**Calculated values of defect formation energy, maximum shift of a host atom and outward shift of the neighbours across point defects in crystals that contain nitrogen**

The table below lists the defect formation energy, maximum shift of a host atom and outward shift of the neighbours of 11 point defects in crystals that contain nitrogen, calculated with PET-OMat-S in UPET.

```
crystal      crystal structure                                               defect  defect formation energy (eV)  max. shift of a host atom (Å)  mean outward shift of neighbours (Å)
Hf2Ti2CN3                  R3m    Hf-on-Ti antisite (next to 6 N), cell of 32 atoms                          -0.2                           0.04                                  0.03
Zr4Al2CN                 P-3m1                          N vacancy, cell of 31 atoms                           4.2                           0.06                                  0.05
TiMoN2                   P-6m2                         Ti vacancy, cell of 35 atoms                           2.2                           0.08                                  0.08
Si3N4                    Fd-3m                          N vacancy, cell of 27 atoms                           2.3                           0.09                                  0.02
Hf2Ti2C3N                  R3m            C vacancy (site 3 of 3), cell of 31 atoms                           1.4                           0.09                                  0.07
ZrHfTiN3                  P3m1                         Ti vacancy, cell of 23 atoms                           2.9                           0.09                                  0.09
Ta5NbN6                     Cm           Ta vacancy (site 3 of 4), cell of 23 atoms                           3.4                           0.16                                  0.11
Al3Ga2In3N8               P3m1    Ga-on-In antisite (site 1 of 3), cell of 48 atoms                          -1.6                           0.18                                 -0.16
SrHfN2                    R-3m                         Hf vacancy, cell of 27 atoms                          10.8                           0.31                                  0.30
Ge3Sn3N8                    R3  N vacancy (next to 2 Ge and 1 Sn), cell of 27 atoms                           1.1                           0.33                                 -0.05
Si2Ge3SnN8                  Pm    Sn-on-Si antisite (site 1 of 2), cell of 28 atoms                           4.1                           0.42                                  0.21
```

The outward shift of the neighbours and the defect formation energy broadly move together: crystals with a larger outward shift of the neighbours mostly show a higher defect formation energy. Compare the Ti vacancy in ZrHfTiN3 with the N vacancy in Zr4Al2CN: the former has the larger outward shift of the neighbours, at 0.09 Å against 0.05 Å, but its defect formation energy of 2.9 eV is lower than the 4.2 eV of the N vacancy in Zr4Al2CN. A second departure from the trend is found for the C vacancy in Hf2Ti2C3N and the N vacancy in Si3N4. Although the outward shift of the neighbours of the C vacancy in Hf2Ti2C3N is larger (0.07 Å compared with 0.02 Å), its defect formation energy is lower, at 1.4 eV against 2.3 eV for the N vacancy in Si3N4. In terms of outward shift of the neighbours, the extremes are the Hf vacancy in SrHfN2 (0.30 Å) and the Ga-on-In antisite in Al3Ga2In3N8 (-0.16 Å).

Defect energies are given for neutral defects, with atoms exchanged with the pure elements.